Calculations with HSE06@PBE in GPAW were made for 12 crystals that contain barium, and the minimum direct gaps obtained from them are listed below. The calculations started from structures that had already been relaxed with r2SCAN. The mean atomic mass listed in the table followed from the formula alone, not from the calculations.

| crystal | structure | mean atomic mass (u) | minimum direct gap (eV) |
|---|---|---|---|
| Ba3AsPO8 | R3m | 49.7 | 6.615 |
| Ba3SrTa2O9 | P6_3/mmc | 67.0 | 5.690 |
| BaSrZr2O6 | I-42m | 50.3 | 5.390 |
| Ba2ZrHfO6 | P4/mmm | 64.0 | 5.234 |
| BaZr2PbO6 | Cmcm | 62.3 | 4.685 |
| Ba2BiSbO6 | Fm-3m | 70.1 | 4.003 |
| BaTeO3 | P2_1/m | 62.6 | 3.885 |
| Ba2CdS3 | Pnma | 80.5 | 3.093 |
| BaSe | rock salt | 108.2 | 3.067 |
| Ba2TeS | R-3m | 108.6 | 2.683 |
| Ba4Te3S | Pm-3m | 120.5 | 2.387 |
| BaTeS2 | P-42_1m | 82.3 | 2.001 |

In most cases, a crystal with a larger minimum direct gap than another had a lower mean atomic mass. An exception was found in Ba3SrTa2O9 and BaZr2PbO6. Although the minimum direct gap was larger for Ba3SrTa2O9 (5.690 eV) than for BaZr2PbO6 (4.685 eV), the mean atomic mass of Ba3SrTa2O9 was higher: 67.0 u against 62.3 u.